**Calculated effective electron mass, volume per atom, density and effective hole mass for crystals of space group Cc**

This table holds calculated values of effective electron mass, volume per atom, density and effective hole mass for 13 crystals of space group Cc. The calculations used PBEsol and were run in VASP.

| crystal | electron mass (mₑ) | volume per atom (Å³) | density (g/cm³) | hole mass (mₑ) |
|---|---|---|---|---|
| Na4GeO3 | 1.7 | 15.29 | 2.9 | 1.77 |
| LiAgCS3 | 1.9 | 17.90 | 3.4 | 0.98 |
| RbZnH2I3O | 0.3 | 28.53 | 4.0 | 0.85 |
| Si3Ge3N8 | 0.4 | 11.45 | 4.3 | 1.42 |
| MgZn2O3 | 0.2 | 11.85 | 4.7 | 0.73 |
| MgInSiN3 | 0.3 | 12.07 | 4.8 | 1.02 |
| Al2InN3 | 0.2 | 11.92 | 4.9 | 0.71 |
| YAlGaN3 | 0.6 | 12.72 | 5.0 | 1.26 |
| BaGa2O4 | 0.4 | 15.76 | 5.1 | 1.40 |
| Ga2Se3 | 0.1 | 24.33 | 5.1 | 0.28 |
| AlGa2N3 | 0.2 | 11.06 | 5.2 | 0.48 |
| GaBTeO2 | 0.2 | 14.88 | 5.4 | 0.41 |
| GaCuTeS | 0.1 | 22.18 | 5.5 | 0.22 |

The volume per atom and the effective hole mass show no clear relation in this table. At the top of the volume per atom range stands RbZnH2I3O with 28.53 Å³. At the bottom stands AlGa2N3 with 11.06 Å³.